# Young's modulus, formation energy and Debye temperature for a set of crystals of space group Cm

For 6 crystals of space group Cm, the following table gives the Young's modulus, formation energy and Debye temperature as calculated with PBEsol in ABINIT. The column for mean atomic mass comes from the formula alone and not from the calculations.

| crystal | Young's modulus (GPa) | formation energy (eV/atom) | mean atomic mass (u) | elastic Debye temperature (K) |
|---|---|---|---|---|
| AlGaB2N4 | 407.90 | −0.88 | 22 | 1001.40 |
| Al2GaPN2 | 201.18 | −0.79 | 30 | 640.02 |
| Al2GaP2N | 151.68 | −0.62 | 33 | 549.73 |
| Al2GaAsP2 | 115.02 | −0.47 | 43 | 437.37 |
| Al2GaAs2P | 108.63 | −0.43 | 51 | 395.80 |
| Al2GaSbP2 | 102.31 | −0.34 | 51 | 384.68 |

The order of the crystals by Debye temperature matches their order by Young's modulus in every case. The mean Young's modulus is 253.59 GPa among the 3 crystals that contain nitrogen and 108.65 GPa among the others. The Young's modulus is highest for AlGaB2N4, at 407.90 GPa, and lowest for Al2GaSbP2, at 102.31 GPa.

These results say nothing about whether each crystal can actually be synthesised. Some exist only as computed structures.